For 9 crystals of space group P4/nmm, densities of states near the Fermi level as calculated with PBE using CP2K 2026.2. Geometries come from a relaxation with PBEsol. Mean atomic mass follows from the formula, not from the calculations.

| crystal | DOS within 0.2 eV of the Fermi level (states/eV per atom) | mean atomic mass (u) |
|---|---|---|
| TaRe | 0.65 | 183.6 |
| ZrCuSi2 | 0.40 | 52.7 |
| TiGeSb | 0.44 | 80.8 |
| LiMnBi2 | 0.66 | 120.0 |
| LaRuSi | 0.71 | 89.4 |
| Ag2Sb | 0.37 | 112.5 |
| YFeAsO | 0.47 | 58.9 |
| CaScSi | 1.14 | 37.7 |
| AlNi | 0.59 | 42.8 |

Density of states near the Fermi level ranges from 0.37 states/eV per atom for Ag2Sb to 1.14 states/eV per atom for CaScSi. Density of states near the Fermi level shows no clear dependence on mean atomic mass among these crystals. For the 3 crystals that contain silicon, the mean density of states near the Fermi level is 0.75 states/eV per atom, compared with 0.53 states/eV per atom for the rest.